**Computed band gap and effective electron mass across crystals that contain sulfur**

Calculations with LDA, carried out in FLEUR MaX-R8.1, give the band gap and effective electron mass of the 12 crystals that contain sulfur listed below. Before these calculations, all structures were relaxed with r2SCAN+D3(BJ). The mean atomic mass follows from the chemical formula alone and is not a result of the calculations.

| crystal | structure | band gap (eV) | electron mass (mₑ) | mean atomic mass (u) |
|---|---|---|---|---|
| SiSeS | P3m1 | 0.6 | 0.332 | 46.37 |
| SnS2 | CdI2 type | 1.2 | 0.403 | 60.94 |
| HfS2 | P6_3mc | 1.0 | 0.587 | 80.87 |
| HfS2 | CdI2 type | 0.9 | 0.557 | 80.87 |
| InSbS | C2/m | 0.7 | 0.162 | 89.55 |
| MoS2 | R3m | 0.8 | 0.643 | 53.36 |
| MoS2 | P6_3/mmc | 0.8 | 0.608 | 53.36 |
| ZrSeS | P3m1 | 0.5 | 0.560 | 67.42 |
| ZrPt3S8 | P-3m1 | 0.7 | 0.584 | 77.75 |
| GaInS2 | P-3m1 | 0.9 | 0.154 | 62.17 |
| SnS2 | P6_3mc | 1.1 | 0.372 | 60.94 |
| Al2SeS | Cm | 1.3 | 0.456 | 41.25 |

No clear relation between effective electron mass and band gap appears in this table. Close in effective electron mass (0.557 mₑ and 0.560 mₑ), the crystals HfS2 (CdI2 type) and ZrSeS are far apart in band gap, at 0.9 eV and 0.5 eV. The effective electron mass spans from 0.154 mₑ for GaInS2 up to 0.643 mₑ for MoS2 (R3m).